# Bulk modulus, Poisson's ratio and mean nearest-neighbour distance of crystals that contain zinc: calculated values

For 7 crystals that contain zinc, the bulk modulus, Poisson's ratio and mean nearest-neighbour distance given here were obtained from calculations with Stillinger-Weber, performed in LAMMPS 22 Jul 2025.

| crystal | bulk modulus (GPa) | Poisson's ratio | mean nearest-neighbour distance (Å) |
|---|---|---|---|
| Zn3CdSeS3 (Amm2) | 80 | 0.3032 | 2.4024 |
| ZnCdHg2SeS3 (Pmm2) | 64 | 0.3342 | 2.4604 |
| Zn3HgTe2Se2 (Cm) | 66 | 0.3256 | 2.5495 |
| Zn3Cd3Te5S (P3m1) | 49 | 0.3069 | 2.6322 |
| Zn2Cd2Te3Se (R3m) | 50 | 0.3107 | 2.6406 |
| ZnTe (zinc blende) | 51 | 0.3270 | 2.6418 |
| Zn2CdHgTe4 (Cm) | 48 | 0.3284 | 2.6790 |

The table shows a tendency for the bulk modulus to decrease as the mean nearest-neighbour distance increases, such that crystals with a larger mean nearest-neighbour distance mostly have a lower bulk modulus. A counterexample is provided by ZnTe and Zn3Cd3Te5S. With a mean nearest-neighbour distance of 2.6418 Å, ZnTe exceeds the 2.6322 Å of Zn3Cd3Te5S in this respect, yet its bulk modulus is higher: 51 GPa, as opposed to 49 GPa for Zn3Cd3Te5S.